## Computed minimum direct gap, effective hole mass and effective electron mass of crystals that contain antimony

Here are 12 crystals that contain antimony with their minimum direct gap, effective hole mass and effective electron mass, calculated with GLLB-SC using GPAW. Before these calculations, I relaxed the structures with PBEsol.

```
crystal        structure  minimum direct gap (eV)  hole mass (mₑ)  electron mass (mₑ)
Al3GaSb3As            Cm                     1.05           0.182                0.09
Al5GaSb6            P3m1                     1.03           0.203                0.10
GaBSbP              P3m1                     1.28           0.240                0.31
CaMg2Sb2           P-3m1                     2.45           0.266                0.32
Ca6SbPN2          P4/mmm                     1.95           0.293                0.30
Li3Sb              Fm-3m                     3.47           0.313                0.36
OsSb2               Pnnm                     0.97           0.378                0.58
Na3Sb           P6_3/mmc                     1.94           0.452                0.15
BiSbSe3               C2                     1.31           0.516                0.25
BiSbS3                C2                     2.06           0.685                0.36
TiCoSb      half-Heusler                     2.29           0.719                1.64
TaFeSb      half-Heusler                     2.43           0.909                0.37
```

TiCoSb has the largest effective electron mass in the table, at 1.64 mₑ, and Al3GaSb3As the smallest, at 0.09 mₑ. Where the effective hole mass is larger, the effective electron mass tends to be larger too. Against this, Na3Sb has a larger effective hole mass than CaMg2Sb2 (0.452 mₑ against 0.266 mₑ), while its effective electron mass is smaller: 0.15 mₑ against 0.32 mₑ. Likewise, BiSbSe3 has a larger effective hole mass than Li3Sb, 0.516 mₑ against 0.313 mₑ, but a smaller effective electron mass, 0.25 mₑ against 0.36 mₑ.